# Table of volume per atom and maximum atomic spin moment: crystals of space group C2/m

The volume per atom and maximum atomic spin moment of 15 crystals of space group C2/m were computed in VASP 6.6.1 at the PBE+U level and are listed here.

```
crystal       volume per atom (Å³)  max. spin moment of an atom (μB)
Ca2CoAsO6                     11.0                               3.0
Ba2Cd3Fe7O14                  14.2                               4.3
Sr3HfCr2O9                    12.4                               2.1
Na2Ni2TeO6                    12.1                               1.8
KGdPdO3                       15.7                               6.8
Li3CrP2O8                      9.9                               2.9
RbFe2Ag7O6                    16.6                               3.7
K2Nb4V2O13                    14.6                               2.5
FeNi2Ag3O6                    11.5                               4.2
Na2Ti3VO9                     12.6                               1.0
K2Fe2O3F2                     18.1                               4.2
MnTl4Fe3O8                    14.9                               4.3
Li3MnFe2O6                     9.4                               4.3
Li2TaFe3O8                    11.2                               4.3
Na2Zr2MnF14                   15.4                               3.5
```

At 6.8 μB, the maximum atomic spin moment of KGdPdO3 is the largest in the set, and at 1.0 μB, that of Na2Ti3VO9 is the smallest. In this table, the volume per atom and the maximum atomic spin moment show no clear relation. A mean maximum atomic spin moment of 2.1 μB holds for the 3 crystals that contain sodium. The remaining ones average 3.9 μB.